# Table of elastic constant C44, density and Debye temperature for a set of crystals that contain molybdenum

Using UPET 0.3.1 with PET-OMat-S, we computed the elastic constant C44, density and Debye temperature for a set of 8 crystals that contain molybdenum, listed in the table that follows.

```
crystal    structure  C44 (GPa)  density (g/cm³)  elastic Debye temperature (K)
WMoSiC          P3m1     200.15             10.5                            518
AlMoN2         P-3m1     199.46              6.7                            851
WMoC          I4_1md     146.27             12.8                            499
Al5CuWMo      P4/mmm      98.71              6.7                            519
Ni2Mo       P6_3/mmc      96.87              9.7                            475
Ti4MoAs4C       P3m1      82.02              6.4                            408
Ni2CuMo        P-6m2      69.65              9.2                            325
NiMoGe4         R-3m      56.03              7.3                            272
```

The elastic constant C44 spans from 56.03 GPa for NiMoGe4 up to 200.15 GPa for WMoSiC. Sorting the table by elastic constant C44 shows that the Debye temperature mostly increases along with it, in the sense that a higher elastic constant C44 tends to go with a higher Debye temperature. An exception to this trend shows up with WMoSiC and AlMoN2. Although WMoSiC has the higher elastic constant C44 of the two (200.15 GPa against 199.46 GPa), its Debye temperature is lower, at 518 K against 851 K. WMoSiC and AlMoN2 have nearly the same elastic constant C44 (200.15 GPa and 199.46 GPa), but their values of Debye temperature differ clearly: 518 K against 851 K. Averaged over the 3 crystals that contain nickel, the elastic constant C44 is 74.18 GPa. For the others it is 145.32 GPa.